Table of shear modulus and longitudinal speed of sound for crystals of space group Fmmm

For 8 crystals of space group Fmmm, the table shows the shear modulus and longitudinal speed of sound. These were obtained from MACE-MPA-0 calculations in MACE.

```
crystal    shear modulus (GPa)  longitudinal speed of sound (km/s)
NiCu3O4                  31.35                                5.40
PdPt3S4                  26.77                                4.08
Ti4Si3Ge                 42.45                                6.01
Cr2Pd3Pt3                90.48                                4.82
Hf2W                     36.01                                3.53
Ga2Pd3Pt3                55.77                                4.14
Ta2VAl9                 101.06                                6.88
FeCo7Ni8                111.92                                6.45
```

At the top of the range in shear modulus stands FeCo7Ni8, with 111.92 GPa. At the bottom stands PdPt3S4, with 26.77 GPa. The longitudinal speed of sound and the shear modulus tend to rise together. Where the longitudinal speed of sound is higher, the shear modulus is mostly higher too. NiCu3O4 does not fit the pattern when set beside Ga2Pd3Pt3. Its longitudinal speed of sound is higher (5.40 km/s against 4.14 km/s). Its shear modulus is lower (31.35 GPa against 55.77 GPa). Likewise, Ti4Si3Ge has a higher longitudinal speed of sound than Cr2Pd3Pt3 (6.01 km/s and 4.82 km/s). Its shear modulus does not follow. It is lower, with 42.45 GPa for Ti4Si3Ge and 90.48 GPa for Cr2Pd3Pt3.